### Minimum optical phonon frequencies for a set of crystals of space group R-3m that contain carbon

The table below lists the minimum optical phonon frequencies of 15 crystals of space group R-3m that contain carbon, calculated with r2SCAN in the unnamed code. Unlike the other columns, the mean atomic mass is taken from the formula rather than from the calculations.

| crystal | min. optical phonon at Γ (cm⁻¹) | mean atomic mass (u) |
|---|---|---|
| In4C3 | 65.14 | 71 |
| Ga4C3 | 99.95 | 45 |
| TaAlC2 | 110.02 | 58 |
| YTaC2 | 127.58 | 73 |
| HfNbC2 | 143.43 | 74 |
| ZrHfC2 | 156.56 | 73 |
| TiCrC2 | 159.95 | 31 |
| ZrNbC2 | 161.97 | 52 |
| Nb2CN | 164.83 | 53 |
| ZrVC2 | 170.26 | 42 |
| Al4C3 | 179.47 | 21 |
| ZrAlC2 | 181.42 | 36 |
| ZrTiC2 | 211.86 | 41 |
| TiVC2 | 218.80 | 31 |
| B13C2 | 389.76 | 11 |

A higher minimum optical phonon frequency mostly goes together with a lower mean atomic mass in this table. A counterexample is given by ZrHfC2 and Ga4C3. Although ZrHfC2 has the higher minimum optical phonon frequency (156.56 cm⁻¹ against 99.95 cm⁻¹), a higher mean atomic mass is obtained for it (73 u against 45 u). The highest minimum optical phonon frequency in the table is found for B13C2 (389.76 cm⁻¹), and the lowest minimum optical phonon frequency for In4C3 (65.14 cm⁻¹). A steady decrease in minimum optical phonon frequency is seen when one element is replaced by the next one down its group: Al4C3 179.47 cm⁻¹, Ga4C3 99.95 cm⁻¹, In4C3 65.14 cm⁻¹.